Each row of the table is one of 11 crystals that contain silicon, and the columns give the refractive index, Debye temperature and volume per atom. These values were obtained by calculation with PBEsol in the unnamed plane-wave code.

| crystal | long-wavelength refractive index | elastic Debye temperature (K) | volume per atom (Å³) |
|---|---|---|---|
| Si3GePb2C6 (P31m) | 3.077 | 580 | 12.91 |
| Si4SnC5 (I-4) | 2.793 | 893 | 11.26 |
| Zr2HfSi3N8 (Pm) | 2.514 | 396 | 13.06 |
| SiC3N4 (Pm) | 2.420 | 1291 | 7.42 |
| Ge2SiN4 (Cc) | 2.324 | 710 | 10.72 |
| Ca2SiGeN4 (I-4) | 2.319 | 583 | 12.43 |
| Si4GeSnN8 (Pm) | 2.185 | 647 | 11.69 |
| Si3N4 (I-43d) | 2.178 | 1010 | 9.60 |
| ScGaSiGeO7 (P1) | 1.933 | 561 | 11.30 |
| ZrSi3Ge2O12 (P1) | 1.693 | 313 | 14.14 |
| Ti2SiGeO8 (C2) | 1.641 | 329 | 20.47 |

Start by finding the ends of the range. Ti2SiGeO8 has the largest volume per atom in the table, 20.47 Å³, and SiC3N4 has the smallest volume per atom, 7.42 Å³. A crystal with a larger volume per atom will, more often than not, have a lower Debye temperature. Not every pair follows this rule. Ca2SiGeN4 has a larger volume per atom than ScGaSiGeO7 (12.43 Å³ against 11.30 Å³), yet its Debye temperature is higher: 583 K against 561 K.